Table of maximum atomic spin moment, density and mean nearest-neighbour distance for a set of crystals that contain copper

Listed below are the maximum atomic spin moment, density and mean nearest-neighbour distance of 7 crystals that contain copper. All values are calculated, with PBEsol as the method and the unnamed code as the program.

```json
[
  {"crystal": "CoNi2Cu2 (R3m)", "max. spin moment of an atom (μB)": 1.6, "density (g/cm³)": 9.41, "mean nearest-neighbour distance (Å)": 2.45},
  {"crystal": "Co3Ni3Cu2 (P-4m2)", "max. spin moment of an atom (μB)": 1.7, "density (g/cm³)": 9.37, "mean nearest-neighbour distance (Å)": 2.46},
  {"crystal": "Ta4Co6CuRh (Cm)", "max. spin moment of an atom (μB)": 0.9, "density (g/cm³)": 13.53, "mean nearest-neighbour distance (Å)": 2.47},
  {"crystal": "CuF2 (P4_2/mnm)", "max. spin moment of an atom (μB)": 0.7, "density (g/cm³)": 5.02, "mean nearest-neighbour distance (Å)": 2.01},
  {"crystal": "Al2Co3Cu3 (R-3m)", "max. spin moment of an atom (μB)": 1.3, "density (g/cm³)": 7.66, "mean nearest-neighbour distance (Å)": 2.41},
  {"crystal": "Mg5CuO6 (Cm)", "max. spin moment of an atom (μB)": 0.6, "density (g/cm³)": 3.52, "mean nearest-neighbour distance (Å)": 2.01},
  {"crystal": "Cu2PtRh (P4/mmm)", "max. spin moment of an atom (μB)": 0.6, "density (g/cm³)": 13.70, "mean nearest-neighbour distance (Å)": 2.55}
]
```

Where the mean nearest-neighbour distance is larger, the density is usually higher too. The comparison of Co3Ni3Cu2 with CoNi2Cu2 runs against this tendency. Although the mean nearest-neighbour distance of Co3Ni3Cu2 is larger, at 2.46 Å compared with 2.45 Å, its density of 9.37 g/cm³ is lower than the 9.41 g/cm³ of CoNi2Cu2. Although the mean nearest-neighbour distance of CoNi2Cu2 (2.45 Å) is close to that of Ta4Co6CuRh (2.47 Å), their densities differ markedly, at 9.41 g/cm³ and 13.53 g/cm³.